Crystals of four elements: calculated shear modulus, mean nearest-neighbour distance, Debye temperature and bulk modulus

This table summarises the shear modulus, mean nearest-neighbour distance, Debye temperature and bulk modulus of 9 crystals of four elements. Each value comes from a PET-OMat-S calculation run in UPET.

| crystal | shear modulus (GPa) | mean nearest-neighbour distance (Å) | elastic Debye temperature (K) | bulk modulus (GPa) |
|---|---|---|---|---|
| Hf5PCN3 (Cm) | 123.33 | 2.2509 | 443.1 | 216.4 |
| Al4NiPtRu2 (R-3m) | 87.23 | 2.5359 | 442.0 | 186.5 |
| Al4Ni4CuIr (Cm) | 55.48 | 2.4731 | 380.2 | 169.8 |
| Cr4MoAs4C (P3m1) | 96.97 | 2.3496 | 495.3 | 164.7 |
| MnCoSn2O6 (R3) | 71.32 | 2.0776 | 493.2 | 157.7 |
| MnFe4Co2Ni3 (P4mm) | 76.38 | 2.4849 | 444.0 | 145.2 |
| HfTiSi3Ge (C2) | 87.55 | 2.6164 | 474.8 | 126.6 |
| La2Ni4SiGe3 (Amm2) | 44.35 | 2.5162 | 317.8 | 105.4 |
| Al2GaInSb4 (P-42m) | 25.16 | 2.7266 | 240.8 | 45.5 |

On the whole, the Debye temperature tends to rise with the shear modulus. The tendency does not hold for Hf5PCN3 and MnCoSn2O6. The shear modulus is 123.33 GPa for Hf5PCN3 and 71.32 GPa for MnCoSn2O6, while the Debye temperature is 443.1 K and 493.2 K respectively, so the Debye temperature of Hf5PCN3 is lower. In terms of Debye temperature, the extremes are Cr4MoAs4C (495.3 K) and Al2GaInSb4 (240.8 K). The 3 crystals that contain aluminium have a mean Debye temperature of 354.3 K, compared with 444.7 K for the rest.